## A table of mean nearest-neighbour distance and formation energy for crystals of four elements

This table shows the mean nearest-neighbour distance and formation energy of 13 crystals of four elements. None of the values is measured: all were calculated in GPAW with LDA.

| crystal | structure | mean nearest-neighbour distance (Å) | formation energy (eV/atom) |
|---|---|---|---|
| Ba2LaSbS6 | Fm-3m | 2.6880 | -1.455 |
| Ba2ZnMoO6 | Fm-3m | 2.1050 | -2.716 |
| PdIr3Si3Ge | Pm | 2.4015 | -0.636 |
| NbW2C2N | P3m1 | 2.1640 | -0.634 |
| LiAlPI | R3m | 2.3923 | -0.254 |
| Lu3YNi4Sb4 | P-43m | 2.6478 | -0.958 |
| LiAlPbBi2 | Pmmm | 2.8677 | 0.167 |
| Cs2Sn2Br3Cl3 | Cm | 2.9587 | -1.547 |
| Mg3BeGe4P8 | C2 | 2.3080 | -0.263 |
| Y2GaInO6 | R3 | 2.0628 | -2.912 |
| AlCu3Rh2O6 | C2/m | 1.8590 | -1.324 |
| Al5GaSb4As2 | C2 | 2.5506 | -0.221 |
| Ca4SiIBr3 | P-43m | 2.9081 | -1.361 |

No clear connection between the mean nearest-neighbour distance and the formation energy can be seen among the crystals listed. LiAlPbBi2 and Ca4SiIBr3 have nearly the same mean nearest-neighbour distance (2.8677 Å and 2.9081 Å), but clearly different formation energies: 0.167 eV/atom and -1.361 eV/atom. Calculations of this kind do not tell us whether all of these crystals can actually be made, and some of them exist only on paper.